## Calculated c-axis phonon-limited electron mobility at 300 K and elastic constant C11 of crystals that contain germanium

Listed below are 7 crystals that contain germanium together with their c-axis phonon-limited electron mobility at 300 K and elastic constant C11, as calculated in Quantum ESPRESSO 7.5 at the PBEsol level. For the mobility, the bands were fitted to HSE06 in VASP, and the electron–phonon couplings come from a GGA in Quantum ESPRESSO.

\begin{tabular}{lrr}
\hline
crystal & c-axis phonon-limited electron mobility at 300 K (cm²/(V s)) & C11 (GPa) \\
\hline
GeSiC2 (P-4m2) & 1989.9 & 461 \\
GeSnO4 (I-4m2) & 257.8 & 293 \\
GeO2 (rutile) & 495.5 & 289 \\
MgGeN2 (R3m) & 687.8 & 260 \\
MgGeN2 (P3m1) & 487.1 & 251 \\
SrGaGeH (P3m1) & 69.5 & 143 \\
BaGaGeH (P3m1) & 93.4 & 123 \\
\hline
\end{tabular}

- As a general trend, a crystal with a higher elastic constant C11 tends to have a higher c-axis phonon-limited electron mobility at 300 K too.
- The trend does not hold for GeSnO4 and MgGeN2 (R3m). Although the elastic constant C11 of GeSnO4 is higher (293 GPa against 260 GPa), its c-axis phonon-limited electron mobility at 300 K of 257.8 cm²/(V s) is lower than the 687.8 cm²/(V s) of MgGeN2 (R3m).
- For the c-axis phonon-limited electron mobility at 300 K, the extremes are GeSiC2 (1989.9 cm²/(V s)) and SrGaGeH (69.5 cm²/(V s)), the former being the highest and the latter the lowest.